For 7 crystals of space group I4/mmm, the net spin moment per atom, density of states near the Fermi level and degree of spin polarisation near the Fermi level were calculated with r2SCAN+rVV10, using VASP. The values are given in the table below. Prior to these calculations, all structures were relaxed with r2SCAN. The values of the mean atomic mass follow directly from the chemical formula and are not calculated results.

```json
[
  {"crystal": "Y2NiO4", "net moment per atom (μB)": 0.3, "DOS within 0.2 eV of the Fermi level (states/eV per atom)": 0.1, "degree of spin polarisation (%)": 1.14, "mean atomic mass (u)": 42.93},
  {"crystal": "Sc2NiO4", "net moment per atom (μB)": 0.3, "DOS within 0.2 eV of the Fermi level (states/eV per atom)": 0.1, "degree of spin polarisation (%)": 3.20, "mean atomic mass (u)": 30.37},
  {"crystal": "In2NiO4", "net moment per atom (μB)": 0.2, "DOS within 0.2 eV of the Fermi level (states/eV per atom)": 0.1, "degree of spin polarisation (%)": 27.39, "mean atomic mass (u)": 50.33},
  {"crystal": "Ga2NiO4", "net moment per atom (μB)": 0.2, "DOS within 0.2 eV of the Fermi level (states/eV per atom)": 0.1, "degree of spin polarisation (%)": 63.28, "mean atomic mass (u)": 37.45},
  {"crystal": "FeCo2Pd", "net moment per atom (μB)": 1.8, "DOS within 0.2 eV of the Fermi level (states/eV per atom)": 0.7, "degree of spin polarisation (%)": 63.82, "mean atomic mass (u)": 70.03},
  {"crystal": "Sr2VO4", "net moment per atom (μB)": 0.1, "DOS within 0.2 eV of the Fermi level (states/eV per atom)": 0.3, "degree of spin polarisation (%)": 96.74, "mean atomic mass (u)": 41.45},
  {"crystal": "Sr2CrO4", "net moment per atom (μB)": 0.3, "DOS within 0.2 eV of the Fermi level (states/eV per atom)": 0.4, "degree of spin polarisation (%)": 100.00, "mean atomic mass (u)": 41.60}
]
```

For most entries, a higher degree of spin polarisation near the Fermi level is accompanied by a higher density of states near the Fermi level. This does not hold for Sr2VO4 and FeCo2Pd. The degree of spin polarisation near the Fermi level of Sr2VO4 is higher (96.74 % against 63.82 %), but its density of states near the Fermi level is lower (0.3 states/eV per atom against 0.7 states/eV per atom). The 4 crystals that contain nickel have a mean degree of spin polarisation near the Fermi level of 23.75 %, the others one of 86.85 %. A similar degree of spin polarisation near the Fermi level does not imply a similar density of states near the Fermi level: Ga2NiO4 and FeCo2Pd, at 63.28 % and 63.82 %, have a density of states near the Fermi level of 0.1 states/eV per atom and 0.7 states/eV per atom respectively. The highest degree of spin polarisation near the Fermi level in the table is found for Sr2CrO4 (100.00 %), the lowest for Y2NiO4 (1.14 %).